I ran r2SCAN+D4 calculations in the unnamed code for 10 point defects in crystals that contain selenium and collected their maximum gap near the Fermi level and maximum shift of a host atom in the table below.

| crystal | crystal structure | defect | max. gap near the Fermi level (eV) | max. shift of a host atom (Å) |
|---|---|---|---|---|
| Al2Se5 | C2/m | Al interstitial, cell of 36 atoms | 1.376 | 1.486 |
| Cd5SeS4 | R3m | S interstitial, cell of 31 atoms | 0.939 | 1.426 |
| Zn3Cd2SeS4 | R3m | Se interstitial, cell of 41 atoms | 1.364 | 1.233 |
| Zn3Ga2Se6 | R3 | Zn vacancy, cell of 43 atoms | 0.927 | 1.045 |
| MgCdSe2 | R3m | Se vacancy (next to 3 Cd and 1 Mg), cell of 27 atoms | 2.146 | 0.640 |
| Bi2SeO5 | Aem2 | O vacancy (site 4 of 6), cell of 31 atoms | 2.037 | 0.491 |
| Zn2Cd2SeS3 | P3m1 | Cd-on-Zn antisite (site 3 of 4), cell of 48 atoms | 1.373 | 0.166 |
| ZnCd5Se3S3 | P3m1 | Li interstitial, cell of 49 atoms | 1.301 | 0.141 |
| Zn3Hg2SeS4 | R3m | Se-on-S antisite (next to 1 Hg and 3 Zn), cell of 30 atoms | 0.723 | 0.130 |
| Ga8Se5S3 | P3m1 | Se-on-S antisite (site 1 of 3), cell of 48 atoms | 1.562 | 0.061 |

Knowing the maximum gap near the Fermi level of a crystal in this set tells me little about its maximum shift of a host atom. The maximum gap near the Fermi level of the Al interstitial in Al2Se5, 1.376 eV, is close to that of the Cd-on-Zn antisite in Zn2Cd2SeS3, 1.373 eV. Their maximum shifts of a host atom are not close: 1.486 Å for the Al interstitial in Al2Se5 and 0.166 Å for the Cd-on-Zn antisite in Zn2Cd2SeS3. The Al interstitial in Al2Se5 has the largest maximum shift of a host atom in the table, at 1.486 Å, and the Se-on-S antisite in Ga8Se5S3 the smallest maximum shift of a host atom, at 0.061 Å.